### Computed work function and mean nearest-neighbour distance across films with (010) faces

Below are 18 films with (010) faces with their work function and mean nearest-neighbour distance, as calculated in GPAW with PBEsol.

| crystal | crystal structure | film | work function (eV) | mean nearest-neighbour distance (Å) |
|---|---|---|---|---|
| Pt2GeCO2(010) | Pc | 16.2 Å | 4.6 | 1.69 |
| TaNbB2(010) | Amm2 | 6.5 Å | 4.2 | 2.06 |
| Ti2CN(010) | Pmmn | 6.4 Å | 3.5 | 2.07 |
| HfTiCrN3(010) | Imm2 | 4.3 Å | 3.3 | 2.08 |
| TaWC2(010) | C2/m | 6.2 Å | 4.5 | 2.08 |
| HfTaCrN3(010) | Imm2 | 8.7 Å | 3.1 | 2.09 |
| MoP2(010) | Cmc2_1 | 11.1 Å | 4.8 | 2.27 |
| PtIrSi2(010) | Pmc2_1 | 6.0 Å | 3.9 | 2.32 |
| NiPtGe2(010) | P2_1/m | 3.6 Å | 4.9 | 2.41 |
| TiAl6Ni(010) | C2/m | 3.9 Å | 4.3 | 2.49 |
| W2Si3Ge(010) | Cmmm | 4.0 Å | 4.5 | 2.52 |
| HfPdSi(010) | Pnma | 5.8 Å | 4.4 | 2.53 |
| TaWSi4(010) | Cmmm | 16.0 Å | 4.3 | 2.58 |
| NbW2Mo2(010) | Fmmm | 4.5 Å | 4.5 | 2.59 |
| TiMo(010) | – | 9 Å, Ti at the surface | 4.7 | 2.64 |
| In8CuAu(010) | C222 | 17.9 Å | 4.0 | 2.73 |
| AlGa(010) | Cm | 4.5 Å | 4.4 | 2.80 |
| In2Sn(010) | C2/m | 5.0 Å | 4.2 | 3.14 |

The largest work function in the table belongs to NiPtGe2(010) (4.9 eV), the smallest work function to HfTaCrN3(010) (3.1 eV). There is no clear pattern linking the work function to the mean nearest-neighbour distance in this table.

For TaNbB2(010) and HfTiCrN3(010) the mean nearest-neighbour distance is nearly the same (2.06 Å vs. 2.08 Å), but the work function differs noticeably (4.2 eV vs. 3.3 eV). Crystals that contain nitrogen (3 of them) have a mean work function of 3.3 eV, compared with 4.4 eV for the others.